Properties of crystals that contain zinc: elastic constant C33, mean nearest-neighbour distance, Debye temperature and elastic constant C12

For each of 7 crystals that contain zinc, the table records the elastic constant C33, mean nearest-neighbour distance, Debye temperature and elastic constant C12 as calculated with SevenNet-0+D3(BJ) in SevenNet.

```
crystal     structure  C33 (GPa)  mean nearest-neighbour distance (Å)  elastic Debye temperature (K)  C12 (GPa)
MgHf2ZnO6          R3      212.1                               2.0357                          408.2        142
MgZnCd2O4        P3m1      183.0                               2.0359                          297.9         86
MgZnSn2O6          R3      199.3                               2.0496                          446.8        133
MgZnCd2S4        P3m1      103.3                               2.4238                          252.9         50
LaZnPO         P4/nmm       99.3                               2.4255                          322.6         66
ZnSe         wurtzite      110.4                               2.4539                          243.6         54
MgZnCd2Se4       P3m1       85.4                               2.5468                          180.6         44
```

There is a general tendency for the Debye temperature to be higher in crystals with a higher elastic constant C12. One exception is MgHf2ZnO6: its elastic constant C12 of 142 GPa is higher than the 133 GPa of MgZnSn2O6, but its Debye temperature, 408.2 K, is lower than that of MgZnSn2O6, 446.8 K. The Debye temperature ranges from 180.6 K for MgZnCd2Se4 to 446.8 K for MgZnSn2O6. Such calculations leave open whether each of these crystals can be made, and some of them exist only on paper.